The change in volume per atom and density of states near the Fermi level of 14 point defects in crystals that contain oxygen were computed with r2SCAN in the unnamed code. The table collects the results.

| crystal | crystal structure | defect | change in volume (%) | DOS within 0.4 eV of the Fermi level (states/eV per atom) |
|---|---|---|---|---|
| VO2 | Pnma | Nb-doped, cell of 24 atoms | 3.116 | 0.4 |
| BaSrTa2O6 | P4/mmm | Cl-doped, cell of 40 atoms | 2.767 | 0.3 |
| CdO | rock salt | Bi-doped, cell of 32 atoms | 2.614 | 0.0 |
| Mg2Sc6O | Fm-3m | Ca-doped, cell of 36 atoms | 2.257 | 1.1 |
| SrCu2O3 | Cmmm | 16.7% F | 2.219 | 0.3 |
| HgReO3 | cubic perovskite | In-doped, cell of 40 atoms | 2.193 | 0.5 |
| TiIrO4 | Cmmm | N-doped, cell of 24 atoms | 0.446 | 0.3 |
| SrCuO2 | P4/mmm | 12.5% Al | 0.236 | 0.2 |
| Sc3InO | Pm-3m | N-doped, cell of 35 atoms | 0.216 | 0.6 |
| CaCu2O3 | Pmmn | F-doped, cell of 48 atoms | 0.054 | 0.3 |
| CaRuO3 | Pnma | N-doped, cell of 40 atoms | 0.003 | 0.3 |
| Ba6NO3F2 | C2/m | K-doped, cell of 36 atoms | −0.017 | 0.2 |
| Ba2Nb5O9 | P4/mmm | La-doped, cell of 32 atoms | −0.719 | 0.2 |
| IrO2 | Pa-3 | 12.5% Al | −1.836 | 0.6 |

Across the table, the density of states near the Fermi level does not predict the change in volume per atom in any clear way.